# Table of minimum direct gap, formation energy and maximum zone-centre phonon frequency without LO shift for crystals that contain lanthanum

Calculated minimum direct gap, formation energy and maximum zone-centre phonon frequency without LO shift for 9 crystals that contain lanthanum. Method: LDA. Code: VASP 6.6.1.

| crystal | structure | minimum direct gap (eV) | formation energy (eV/atom) | max. phonon at Γ, no LO shift (cm⁻¹) |
|---|---|---|---|---|
| Ca2LiLaTi4O12 | I4/mmm | 1.903 | −3.4592 | 897.77 |
| La2GaInO6 | P4/mmm | 2.310 | −2.8049 | 842.89 |
| NaLaTi2O6 | Pmm2 | 2.097 | −3.4558 | 800.29 |
| LaAlO3 | R-3c | 3.915 | −3.7854 | 778.28 |
| La2AlGaO6 | P4/mmm | 3.555 | −3.4215 | 722.48 |
| LaCuO2 | R-3m | 2.381 | −2.5634 | 672.75 |
| LaTaO4 | P-4m2 | 2.330 | −3.3382 | 667.30 |
| LaScO3 | P3m1 | 3.812 | −3.7344 | 590.68 |
| LaYO3 | P3m1 | 4.282 | −3.8576 | 504.02 |

Trend: larger minimum direct gap, lower maximum zone-centre phonon frequency without LO shift. It holds for most rows, not all. LaAlO3 and LaTaO4 go against this. Minimum direct gap: 3.915 eV for LaAlO3, 2.330 eV for LaTaO4. Maximum zone-centre phonon frequency without LO shift: 778.28 cm⁻¹ for LaAlO3, 667.30 cm⁻¹ for LaTaO4. So LaAlO3 has the larger minimum direct gap but the higher maximum zone-centre phonon frequency without LO shift. Ca2LiLaTi4O12 has the highest maximum zone-centre phonon frequency without LO shift in the table, 897.77 cm⁻¹. LaYO3 has the lowest, 504.02 cm⁻¹.

Whether each of these crystals can be made is open. These calculations don't answer it, and some crystals exist only on paper.